### Crystals of space group Pm: Poisson's ratios

The table lists the Poisson's ratios of 8 crystals of space group Pm, calculated with PET-MAD-S 1.6 in UPET 0.3.1. The formula alone determines the mean atomic mass given in the table.

```
crystal	Poisson's ratio	mean atomic mass (u)
ZrHfPdSi	0.3619	101.1
In4SbAs2P	0.3037	95.2
Ag6AsPSe8	0.3591	86.6
Ga4SbAs2P	0.2348	72.7
Al3GaSb2As2	0.2605	68.0
Zn4TeSeS2	0.2990	66.5
Al4SbAs2P	0.2550	51.3
Al3GaP4	0.2514	34.3
```

The tendency is clear but not strict: a higher Poisson's ratio usually means a higher mean atomic mass. Compare Zn4TeSeS2 with Ga4SbAs2P: Poisson's ratio 0.2990 against 0.2348, mean atomic mass 66.5 u against 72.7 u. The Poisson's ratio of Zn4TeSeS2 is higher, yet its mean atomic mass is lower.

Poisson's ratio ranges from 0.2348 for Ga4SbAs2P to 0.3619 for ZrHfPdSi. Compare In4SbAs2P and Zn4TeSeS2: Poisson's ratio 0.3037 and 0.2990, mean atomic mass 95.2 u and 66.5 u. Similar in one, clearly apart in the other.